Calculated density and mean nearest-neighbour distance for crystals of three elements

Density and mean nearest-neighbour distance were calculated for 18 crystals of three elements with vdW-DF-cx in SIESTA and are collected below. The mean atomic mass column comes from the formula, not from the calculations.

```
crystal     structure  mean atomic mass (u)  density (g/cm³)  mean nearest-neighbour distance (Å)
LiMgCd   half-Heusler                    48             3.66                                2.767
MgZnO2           P3m1                    30             4.17                                1.988
CdZnS2             Cm                    60             4.48                                2.398
InB2N3           Fmm2                    30             4.57                                1.573
Ge2SiN4         I-42d                    33             4.97                                1.788
HfSnS4           C2/m                    71             5.26                                2.565
Ga2SbAs         P-4m2                    84             5.27                                2.553
Cd2TeS           P3m1                    96             5.30                                2.622
WMoO6            Imma                    47             5.53                                1.826
Ga2TeS           R-3m                    75             5.70                                2.749
GeSn4C3          P3m1                    73             6.27                                2.275
GeSnO4           Cmmm                    43             6.30                                1.954
LiBiSe2          R-3m                    93             6.44                                2.854
Ba2SnO4        I4/mmm                    65             6.49                                2.245
GaIn3N4          P3m1                    59             6.52                                2.097
AuSn2Sb         P-3m1                   139             8.61                                2.939
InNi2Sb         P-6m2                    88             8.64                                2.537
HfNb3N4          C2/m                    64             9.64                                2.236
```

In most rows a larger mean nearest-neighbour distance goes with a higher mean atomic mass. Counterexample: mean nearest-neighbour distance of LiMgCd is larger than that of GeSn4C3 (2.767 Å, 2.275 Å), yet the mean atomic mass of LiMgCd is lower (48 u, 73 u).